**Point defects in crystals that contain aluminium: maximum shift of a host atom, defect formation energy and outward shift of the neighbours**

Using UPET 0.3.1 with PET-OMat-S, we computed the maximum shift of a host atom, defect formation energy and outward shift of the neighbours of 9 point defects in crystals that contain aluminium. The table gives the values.

```
crystal	crystal structure	defect	max. shift of a host atom (Å)	defect formation energy (eV)	mean outward shift of neighbours (Å)
Al5Ni	P2/m	Ni-on-Al antisite (next to 10 Al and 2 Ni), cell of 36 atoms	0.572	-0.1	-0.06
Al2AsP	Pmn2_1	As-on-P antisite, cell of 32 atoms	0.068	0.3	0.07
AlCuTe2	P-3m1	Cu-on-Te antisite, cell of 36 atoms	1.312	0.5	-0.55
Ta3Al5	P4/mmm	Ta vacancy (site 1 of 3), cell of 31 atoms	0.139	1.6	-0.04
Al3Ga2Sb2As3	R3m	Al-on-Sb antisite (next to 3 Al and 1 Ga), cell of 30 atoms	0.124	1.8	-0.09
AlGa2SbAs2	Cm	As-on-Al antisite (site 1 of 2), cell of 36 atoms	0.163	1.8	0.12
Ga3AlAs4	Cm	As-on-Ga antisite (site 1 of 3), cell of 32 atoms	0.133	1.9	0.12
Zr3AlN	Cmcm	Zr vacancy (15-fold site), cell of 29 atoms	0.136	3.3	0.12
Al2O3	R-3	Al vacancy (site 3 of 3), cell of 39 atoms	0.164	10.8	0.12
```

As a tendency, a larger outward shift of the neighbours went with a higher defect formation energy in this table. An exception to this was found in the As-on-P antisite in Al2AsP compared with the Al-on-Sb antisite in Al3Ga2Sb2As3: 0.07 Å against -0.09 Å for the outward shift of the neighbours, which is larger for the As-on-P antisite in Al2AsP, but 0.3 eV against 1.8 eV for the defect formation energy, which is lower for the As-on-P antisite in Al2AsP. We considered neutral defects only, with energies given for exchange of atoms with the pure elements.